Calculated values of change in volume per atom and distance to the site's neighbours for point defects in crystals that contain selenium

All values in the table below are results of calculations with rVV10 in VASP. They give the change in volume per atom and distance to the site's neighbours of 7 point defects in crystals that contain selenium.

| crystal | crystal structure | defect | change in volume (%) | mean distance to neighbours (Å) |
|---|---|---|---|---|
| MoSe2 | P6_3/mmc | Ru-doped, cell of 24 atoms | 0.390 | 2.5397 |
| W4Te3Se5 | Cm | Ta-doped, cell of 24 atoms | 0.627 | 2.6264 |
| InSe | P-6m2 | Cd-doped, cell of 32 atoms | -0.558 | 2.7213 |
| WSe2 | P6_3/mmc | Ce-doped, cell of 24 atoms | 4.145 | 2.7796 |
| Mo2Te3Se | P3m1 | 16.7% Sb | -1.527 | 2.8443 |
| GeSb2Te2Se2 | R3m | S-doped, cell of 28 atoms | -0.888 | 3.0364 |
| Sb4Te3Se3 | C2/m | 8.33% Cl | 1.061 | 3.1982 |

Of all crystals listed, Ce-doped WSe2 has the largest change in volume per atom (4.145 %) and Mo2Te3Se with 16.7% Sb the smallest (-1.527 %). A relation between the distance to the site's neighbours and the change in volume per atom is not apparent from these data.